The table lists the distance to the site's neighbours, change in volume per atom, density of states near the Fermi level and substitution energy of 10 point defects in crystals that contain silicon, all calculated with PBEsol in GPAW.

| crystal | crystal structure | defect | mean distance to neighbours (Å) | change in volume (%) | DOS within 0.4 eV of the Fermi level (states/eV per atom) | substitution energy (eV) |
|---|---|---|---|---|---|---|
| NiSi2 | I4/mmm | Co-doped, −0.75% biaxial strain in the (001) plane, cell of 24 atoms | 2.303 | -0.76 | 0.256 | -0.7 |
| WSiGe | I4mm | Mo-doped, cell of 27 atoms | 2.657 | -0.07 | 0.196 | -0.6 |
| Ti4AlSi3 | I4/mmm | As-doped, cell of 32 atoms | 2.765 | 0.63 | 0.630 | 0.4 |
| MoSiGe | I4mm | Sb-doped, cell of 27 atoms | 2.727 | 1.97 | 0.202 | 1.3 |
| ZrTi3Si8 | Cm | Hf-doped, cell of 24 atoms | 2.718 | 1.82 | 0.278 | 0.1 |
| Zr2Si | I4/mcm | Al-doped, cell of 24 atoms | 2.800 | 0.96 | 0.630 | 1.6 |
| Si4GeC3 | Pmm2 | Ga-doped, cell of 32 atoms | 2.059 | 0.83 | 0.072 | -0.4 |
| W2Si3Ge | Cmmm | Mo-doped, cell of 24 atoms | 2.614 | -0.08 | 0.165 | -0.5 |
| Si4Ge3C | P-43m | N-doped, cell of 32 atoms | 1.972 | -4.69 | 0.160 | 0.0 |
| Si7Sn | P3m1 | As-doped, cell of 32 atoms | 2.432 | -1.41 | 0.138 | -0.2 |

The distance to the site's neighbours and the change in volume per atom tend to rise together: crystals with a larger distance to the site's neighbours mostly show a larger change in volume per atom. With a distance to the site's neighbours of 2.614 Å, Mo-doped W2Si3Ge exceeds Ga-doped Si4GeC3 (2.059 Å) in this respect, yet the change in volume per atom of Mo-doped W2Si3Ge, -0.08 %, is smaller than that of Ga-doped Si4GeC3, 0.83 %. Of all entries, Sb-doped MoSiGe shows the largest change in volume per atom and N-doped Si4Ge3C the smallest, with 1.97 % and -4.69 % respectively. Defect energies here refer to neutral defects, with atoms exchanged with the pure elements.